This section records the bulk modulus, Young's modulus and formation energy calculated for 9 crystals that contain nickel. All values came from SevenNet-l3i5 calculations carried out in SevenNet.

| crystal | structure | bulk modulus (GPa) | Young's modulus (GPa) | formation energy (eV/atom) |
|---|---|---|---|---|
| Co2Ni3Si10 | R-3m | 166 | 79.24 | −0.43 |
| NdNi3C | Pm-3m | 135 | 80.83 | −0.09 |
| AlCoNi | half-Heusler | 141 | 81.69 | −0.10 |
| Ni3PtGe4 | Pm | 140 | 102.98 | −0.37 |
| NiRuSiSn | Pmn2_1 | 148 | 105.28 | −0.39 |
| Ni6BiSb5 | R32 | 106 | 106.17 | −0.24 |
| Mn3AlNi4 | Im-3m | 162 | 107.44 | −0.23 |
| Al4CoNiRh2 | I4mm | 177 | 142.75 | −0.88 |
| NiPd | Pmmn | 183 | 176.46 | 0.05 |

The highest formation energy in the table was that of NiPd (0.05 eV/atom), and the lowest was that of Al4CoNiRh2 (−0.88 eV/atom). The formation energy and the bulk modulus did not appear to be related in any clear way for these crystals. For the 3 crystals in the table that contain cobalt, the formation energy averaged −0.47 eV/atom. The remaining crystals averaged −0.21 eV/atom.